The table collects calculated effective electron mass and mean nearest-neighbour distance for 12 crystals that contain oxygen. The method was r2SCAN, and the unnamed program.

```
crystal	structure	electron mass (mₑ)	mean nearest-neighbour distance (Å)
Cd5S4O	I-4m2	0.14	2.45
Ba4ZrHfPb2O12	I4/mmm	0.22	2.27
LaAl2BiO6	I-42m	0.31	2.02
Zr3SiO8	P4/mmm	0.34	2.14
Mg2ZnHg3O6	C2/m	0.45	2.01
Y3InO6	Pc	0.46	2.20
Sr3TaIn3Si2O14	P321	0.49	1.90
SnSiO4	P-3m1	0.50	1.73
BaSrO4	P4/mmm	0.58	1.87
TaNb3Ga4O16	I-42m	0.58	1.97
HfGeO4	P6_3mc	0.69	1.76
Sr2NbBiO6	Amm2	0.84	2.03
```

The mean nearest-neighbour distance ranges from 1.73 Å for SnSiO4 to 2.45 Å for Cd5S4O. There is a tendency for mean nearest-neighbour distance and effective electron mass to run in opposite directions: a larger mean nearest-neighbour distance generally comes with a smaller effective electron mass. The tendency has exceptions. One is Sr2NbBiO6, which has a larger mean nearest-neighbour distance than Sr3TaIn3Si2O14 (2.03 Å against 1.90 Å) but an effective electron mass of 0.84 mₑ, larger than the 0.49 mₑ of Sr3TaIn3Si2O14.